# Table of ionisation energy, minimum direct gap and electron affinity for films with (100) faces

The following table covers 9 films with (100) faces. The ionisation energy, minimum direct gap and electron affinity given there were calculated in PySCF with PBE. All structures had first been relaxed with PBEsol, and the calculations were made on those.

```
crystal          crystal structure                    film  ionisation energy (eV)  minimum direct gap (eV)  electron affinity (eV)
Al6SbAs2P3(100)                 C2                  12.0 Å                     5.4                    0.889                     4.5
Bi2Se3(100)                   Pnma                  17.5 Å                     5.3                    1.056                     4.4
Al4BSb5(100)                  Imm2                   4.2 Å                     5.1                    1.307                     3.8
In3SbP2(100)                  Imm2                   8.6 Å                     5.0                    1.186                     3.9
IrSbTe(100)                 Pca2_1                   6.4 Å                     4.9                    0.574                     4.4
Al5Sb3As2(100)               I-4m2                   8.5 Å                     4.8                    1.074                     4.1
KLiZnS2(100)                 I-4m2                   5.9 Å                     4.5                    1.466                     3.1
LaSbTe(100)                      –  9 Å, Te at the surface                     4.3                    0.183                     4.2
BaTe3(100)                 P-42_1m                  15.8 Å                     4.2                    1.003                     3.3
```

There is a general tendency for the minimum direct gap to be smaller where the electron affinity is larger. For Al6SbAs2P3(100) and LaSbTe(100) the tendency is reversed. The electron affinity is 4.5 eV for Al6SbAs2P3(100) and 4.2 eV for LaSbTe(100), while the minimum direct gap is 0.889 eV and 0.183 eV, so that the minimum direct gap of Al6SbAs2P3(100) is larger despite its larger electron affinity. Comparing In3SbP2(100) with BaTe3(100) gives a further counterexample: the electron affinity is 3.9 eV for In3SbP2(100) and 3.3 eV for BaTe3(100), whereas the minimum direct gap is 1.186 eV for In3SbP2(100) and 1.003 eV for BaTe3(100), so the minimum direct gap of In3SbP2(100) is larger despite its larger electron affinity. In the table, KLiZnS2(100) has the largest minimum direct gap and LaSbTe(100) the smallest minimum direct gap, with values of 1.466 eV and 0.183 eV respectively.